Listed below are 9 crystals of space group C222 that contain oxygen with their band gap, lattice parameter c and lattice parameter b, as computed with LDA in CP2K.

| crystal | band gap (eV) | c (Å) | b (Å) |
|---|---|---|---|
| Si2CO6 | 7.4 | 5.22 | 8.06 |
| Si2GeO6 | 5.2 | 5.62 | 8.89 |
| ZrSi2O6 | 5.0 | 5.95 | 9.83 |
| GeC2O6 | 4.9 | 5.09 | 8.08 |
| TiGe2O6 | 4.3 | 5.98 | 9.60 |
| TiSi2O6 | 4.3 | 5.77 | 9.33 |
| Ti2GeO6 | 3.7 | 6.11 | 9.54 |
| Si2SnO6 | 3.6 | 5.80 | 9.35 |
| Ge2SnO6 | 2.8 | 6.04 | 9.59 |

Where the lattice parameter c is larger, the band gap is mostly smaller. Contrary to this tendency, the band gap of Si2GeO6 (5.2 eV) is larger than that of GeC2O6 (4.9 eV), even though the lattice parameter c of Si2GeO6 (5.62 Å) is larger than that of GeC2O6 (5.09 Å). ZrSi2O6 and TiSi2O6 also run counter to the tendency. Although ZrSi2O6 has the larger lattice parameter c, at 5.95 Å compared with 5.77 Å, its band gap of 5.0 eV is larger than the 4.3 eV of TiSi2O6. Si2CO6 has the largest band gap in the table, 7.4 eV. The smallest value, 2.8 eV, belongs to Ge2SnO6. The 5 crystals in the table that contain silicon differ in mean band gap from the others: 5.1 eV compared with 3.9 eV.